Below are 9 crystals that contain aluminium with their formation energy and maximum zone-centre phonon frequency without LO shift. The values come from calculations with HSE06, run in the unnamed plane-wave code.

| crystal | structure | formation energy (eV/atom) | max. phonon at Γ, no LO shift (cm⁻¹) |
|---|---|---|---|
| Al3Rh | P6_3/mmc | −0.80 | 396.7 |
| Ta2Al3Rh | P6_3/mmc | −0.68 | 534.4 |
| AlAgTe2 | I-42d | −0.50 | 317.2 |
| Al2In3P5 | R3m | −0.47 | 452.4 |
| AlGaIn2Te4 | I-42m | −0.43 | 319.0 |
| Ti4Al3 | P6/mmm | −0.38 | 502.2 |
| Al4GaCo5 | P4/mmm | −0.38 | 449.7 |
| Ta2Al3Co | R-3m | −0.35 | 549.7 |
| AlGa4Co5 | P4/mmm | −0.14 | 392.7 |

Knowing the formation energy does not help to predict the maximum zone-centre phonon frequency without LO shift in this set. Split the table into the 3 crystals that contain cobalt and the rest. The mean formation energy is −0.29 eV/atom for the first group and −0.54 eV/atom for the second. The formation energy ranges from −0.80 eV/atom for Al3Rh to −0.14 eV/atom for AlGa4Co5.